## Crystals that contain bromine: calculated band gap and density

Here are the band gap and density I calculated for 10 crystals that contain bromine, using PBEsol as implemented in the unnamed plane-wave code.

| crystal | band gap (eV) | density (g/cm³) |
|---|---|---|
| Ca5Br8Cl2 (P4/n) | 4.23 | 3.80 |
| Cs3RbI2Br2 (R-3m) | 3.81 | 3.80 |
| K4I2BrCl (I4/mmm) | 3.55 | 3.26 |
| Na4AgBr2Cl3 (Immm) | 2.62 | 3.35 |
| Bi2IBrO2 (Pmn2_1) | 2.06 | 7.81 |
| K2Ag4IBrCl4 (Pm) | 1.94 | 4.10 |
| Cs2SnBr6 (Fm-3m) | 1.27 | 4.55 |
| Cs2InAgBr6 (Fm-3m) | 0.00 | 4.95 |
| LuBr2 (fluorite) | 0.00 | 7.14 |
| La5Pb3Br (P6_3/mcm) | 0.00 | 8.32 |

The density tends to move opposite to the band gap, in the sense that crystals whose band gap is larger mostly have a lower density. Not every pair fits, though. Ca5Br8Cl2 has a band gap of 4.23 eV and K4I2BrCl one of 3.55 eV, so Ca5Br8Cl2 is the one with the larger band gap, and still its density of 3.80 g/cm³ is higher than the 3.26 g/cm³ of K4I2BrCl. La5Pb3Br comes out with the highest density in the table (8.32 g/cm³), and K4I2BrCl with the lowest density (3.26 g/cm³). If you separate out the 4 crystals that contain chlorine, their mean density is 3.63 g/cm³, against 6.09 g/cm³ for the remaining ones.